## Films with (110) faces: electron affinity, band gap and mean nearest-neighbour distance

For 10 films with (110) faces, the electron affinity, band gap and mean nearest-neighbour distance shown below come from calculations with PBEsol, run in VASP.

```
crystal,crystal structure,film,electron affinity (eV),band gap (eV),mean nearest-neighbour distance (Å)
RbBr(110),rock salt,9.7 Å,1.691,3.8,3.327
CaSO4(110),F-43m,9.0 Å,2.445,4.2,1.584
HfO2(110),I4_1/amd,7.0 Å,2.512,3.4,1.976
Sc2GaN3(110),I4/mmm,6.6 Å,2.682,1.2,2.122
BaSrTe2(110),–,"10 Å, Sr at the surface",2.799,1.6,3.276
HfTiO4(110),Pmc2_1,3.6 Å,3.668,3.8,1.868
Sn4PbSe5(110),I4/mmm,12.0 Å,3.700,0.4,2.804
ZnCl2(110),I-42d,9.7 Å,3.904,3.7,2.213
MgSiP2(110),I-42d,16.2 Å,4.341,1.1,2.299
AlCuSe2(110),I-42d,5.9 Å,4.871,0.6,2.358
```

Looking at electron affinity alone, AlCuSe2(110) leads with 4.871 eV, and RbBr(110) trails with 1.691 eV. Where the electron affinity is larger, the band gap is mostly smaller. Not every pair fits. With an electron affinity of 3.904 eV, ZnCl2(110) is ahead of Sc2GaN3(110) at 2.682 eV, but its band gap of 3.7 eV is larger than the 1.2 eV of Sc2GaN3(110). HfTiO4(110) and Sn4PbSe5(110) have nearly the same electron affinity, 3.668 eV and 3.700 eV, but clearly different band gaps: 3.8 eV and 0.4 eV.